The volume per atom, band gap and effective hole mass of 8 crystals of space group Fd-3m that contain oxygen were calculated with VASP 6.6.1 at the r2SCAN level and are collected in the table.

```
crystal   volume per atom (Å³)  band gap (eV)  hole mass (mₑ)
KTaO3                    14.86          3.857             1.4
NaTaO3                   14.12          3.218             1.3
La2Sn2O7                 14.04          3.523             1.0
LiTaO3                   13.77          3.229             1.3
Hf2Sb2O7                 13.29          2.570             1.8
La2Ti2O7                 12.89          3.290             0.7
VAgO3                    12.02          0.906             0.8
Ge2Bi2O7                 11.96          2.859             2.7
```

The band gap generally follows the volume per atom: where one is larger, the other is usually larger. One exception is NaTaO3, whose volume per atom of 14.12 Å³ is larger than the 12.89 Å³ of La2Ti2O7, whilst its band gap, 3.218 eV, is smaller than 3.290 eV. Down the group the volume per atom climbs steadily: LiTaO3 13.77 Å³, NaTaO3 14.12 Å³, KTaO3 14.86 Å³. VAgO3 and Ge2Bi2O7 are close in volume per atom, 12.02 Å³ against 11.96 Å³, but not in band gap, 0.906 eV against 2.859 eV. Of these crystals, KTaO3 has the largest volume per atom, at 14.86 Å³, whilst Ge2Bi2O7 has the smallest volume per atom, at 11.96 Å³.